Calculated surface energy, density of states near the Fermi level and work function of films with (010) faces that contain palladium

Below are 9 films with (010) faces that contain palladium. Their surface energy, density of states near the Fermi level and work function were computed at the PBE level with GPAW 26.7.0.

```
crystal        crystal structure    film  surface energy (J/m²)  DOS within 0.2 eV of the Fermi level (states/eV per atom)  work function (eV)
NiPdSiGe(010)             Pmn2_1  17.2 Å                    1.3                                                       0.42                4.71
Pd2SiGe(010)              Pmc2_1  12.5 Å                    1.4                                                       0.43                4.31
PdPtSi2(010)              Pmc2_1  18.2 Å                    1.9                                                       0.43                4.75
NiPdGe2(010)              P2_1/m   5.3 Å                    1.1                                                       0.44                4.40
ZnPd2(010)                  Pnma   4.2 Å                    1.3                                                       0.48                4.71
PdPtGe2(010)              Pmc2_1   6.3 Å                    1.5                                                       0.52                4.83
NiPdSi2(010)              P2_1/m   3.4 Å                    1.4                                                       0.53                4.57
Ca2CdPd(010)                Amm2   8.3 Å                    0.6                                                       0.59                2.81
Pd3Pt2(010)                 Immm   7.9 Å                    1.7                                                       2.03                5.25
```

Look at the column for the surface energy. Its largest entry, 1.9 J/m², is that of PdPtSi2(010). Its smallest entry, 0.6 J/m², is that of Ca2CdPd(010). The work function and the surface energy go roughly hand in hand here. A larger work function generally comes with a higher surface energy. An example against the trend is NiPdSiGe(010) compared with Pd2SiGe(010). With 4.71 eV against 4.31 eV, NiPdSiGe(010) has the larger work function. Its surface energy, however, is lower: 1.3 J/m² against 1.4 J/m². Some crystals here contain platinum, namely 3 of them. Their surface energy averages 1.7 J/m². The rest average 1.2 J/m².